# Films with (10-10) faces: maximum atomic spin moment and surface energy

This table lists maximum atomic spin moment and surface energy for 10 films with (10-10) faces. All values were calculated with PBE in VASP.

<table>
<tr><th>crystal</th><th>crystal structure</th><th>film</th><th>max. spin moment of an atom (μB)</th><th>surface energy (J/m²)</th></tr>
<tr><td>FeNi(10-10)</td><td>R-3m</td><td>5.1 Å</td><td>2.9</td><td>2.21</td></tr>
<tr><td>RbMnBr3(10-10)</td><td>P6_3/mmc</td><td>13.2 Å</td><td>4.4</td><td>0.07</td></tr>
<tr><td>NbMnAs2(10-10)</td><td>P-3m1</td><td>12.4 Å</td><td>3.4</td><td>1.02</td></tr>
<tr><td>CrSb(10-10)</td><td>NiAs type</td><td>7.0 Å</td><td>3.1</td><td>0.93</td></tr>
<tr><td>CoF3(10-10)</td><td>R-3c</td><td>7.4 Å</td><td>3.0</td><td>0.31</td></tr>
<tr><td>MnPtTe2(10-10)</td><td>P-3m1</td><td>7.4 Å</td><td>4.2</td><td>0.22</td></tr>
<tr><td>NiAu(10-10)</td><td>R-3m</td><td>5.7 Å</td><td>0.7</td><td>1.08</td></tr>
<tr><td>Fe2Si(10-10)</td><td>P-3m1</td><td>13.6 Å</td><td>2.6</td><td>2.22</td></tr>
<tr><td>CoAg(10-10)</td><td>R-3m</td><td>6.3 Å</td><td>1.9</td><td>0.95</td></tr>
<tr><td>Al2Co(10-10)</td><td>P-3m1</td><td>4.8 Å</td><td>1.6</td><td>1.19</td></tr>
</table>

A larger maximum atomic spin moment tends to go with a lower surface energy. Fe2Si(10-10) and NiAu(10-10) are one exception to this. The maximum atomic spin moment of Fe2Si(10-10) is larger (2.6 μB against 0.7 μB). Its surface energy is higher (2.22 J/m² against 1.08 J/m²).

FeNi(10-10) and CoAg(10-10) are a further exception. FeNi(10-10) has the larger maximum atomic spin moment, at 2.9 μB against 1.9 μB. Its surface energy is still higher, at 2.21 J/m² against 0.95 J/m². For the 3 crystals that contain manganese, the maximum atomic spin moment averages 4.0 μB. For all others it averages 2.3 μB.